**Computed volume per atom, maximum zone-centre phonon frequency without LO shift, minimum optical phonon frequency and density across crystals of three elements**

Calculated with PET-MAD-S 1.6 in UPET, the volume per atom, maximum zone-centre phonon frequency without LO shift, minimum optical phonon frequency and density of 11 crystals of three elements are collected in the table below.

| crystal | structure | volume per atom (Å³) | max. phonon at Γ, no LO shift (cm⁻¹) | min. optical phonon at Γ (cm⁻¹) | density (g/cm³) |
|---|---|---|---|---|---|
| MgCO3 | R-3c | 9.28 | 1441 | 212 | 3.0 |
| Al4Sb3P | P-4m2 | 27.05 | 387 | 62 | 3.9 |
| Na3Li3Bi2 | P3m1 | 26.02 | 305 | 35 | 4.1 |
| Al3InN4 | P3m1 | 11.65 | 816 | 99 | 4.5 |
| MgCuSe2 | P-6m2 | 22.03 | 307 | 60 | 4.6 |
| WMoSe6 | P4mm | 32.17 | 353 | −36 | 4.9 |
| Ti2SiGe | P2_1/m | 15.41 | 439 | 86 | 5.3 |
| GeSn2C | P-4m2 | 21.76 | 520 | 85 | 6.1 |
| Zr2RuB | P6_3/mmc | 16.58 | 562 | 68 | 7.4 |
| HfPb3F10 | Pmmm | 13.95 | 523 | −110 | 8.4 |
| Hf2TaC3 | P-3m1 | 11.98 | 630 | 94 | 13.3 |

At 1441 cm⁻¹, the maximum zone-centre phonon frequency without LO shift of MgCO3 is the highest in the set, and at 305 cm⁻¹, that of Na3Li3Bi2 is the lowest. Crystals with a higher maximum zone-centre phonon frequency without LO shift mostly have a smaller volume per atom. The tendency fails for Al4Sb3P and MgCuSe2. Although Al4Sb3P has the higher maximum zone-centre phonon frequency without LO shift, 387 cm⁻¹ against 307 cm⁻¹, its volume per atom of 27.05 Å³ is larger than the 22.03 Å³ of MgCuSe2. Likewise, the maximum zone-centre phonon frequency without LO shift of WMoSe6 is higher than that of Na3Li3Bi2, 353 cm⁻¹ against 305 cm⁻¹, yet the volume per atom of WMoSe6 is larger, 32.17 Å³ against 26.02 Å³. Any negative phonon frequency listed here is an imaginary frequency, so the structure is not stable in this form.